Calculated band gaps of crystals that contain carbon

For 6 crystals that contain carbon, band gaps were computed. The method was optB86b-vdW, and the program was VASP 6.6.1. The table shows the results. Before these calculations, the structures had been relaxed with HSE06+D3. Unlike the other values, the mean atomic mass is fixed by the formula.

```
crystal,structure,mean atomic mass (u),band gap (eV)
Se2C,P4_2/mnm,56.7,2.4
H2C7S6,P-1,18.6,1.2
CF4,C2/c,17.6,9.4
H2C9S2N2Cl2,P-1,16.1,1.3
H3C4S2NO,P-1,13.2,1.2
H7C11N,P2_1/c,8.1,2.2
```

For the 3 crystals that contain sulfur, the band gap averages 1.2 eV. For the remaining crystals it averages 4.7 eV. The band gap and the mean atomic mass show no clear relation in this table.